For this comparison I took 8 crystals that contain indium and calculated their minimum direct gaps with rSCAN, using GPAW. The atomic positions and cells had been relaxed with PBE+D3(BJ) before I ran these calculations. No calculation lies behind the mean atomic mass. The formula fixes it.

| crystal | structure | mean atomic mass (u) | minimum direct gap (eV) |
|---|---|---|---|
| AlInS3 | Cm | 47.6 | 2.286 |
| InS | R3m | 73.4 | 1.107 |
| InS | P-6m2 | 73.4 | 1.100 |
| GaInSeS | P-6m2 | 73.9 | 0.980 |
| In4Se3S | P3m1 | 91.0 | 0.893 |
| InSe | R3m | 96.9 | 0.661 |
| InSe | P-6m2 | 96.9 | 0.660 |
| InTe | R3m | 121.2 | 0.568 |

AlInS3 has the largest minimum direct gap here (2.286 eV), while InTe sits at the other end with 0.568 eV. I see a general tendency for the minimum direct gap to be smaller when the mean atomic mass is higher. It is a tendency, not a law. Splitting the table in two, I get a mean minimum direct gap of 1.273 eV for the 5 crystals that contain sulfur and of 0.630 eV for the rest.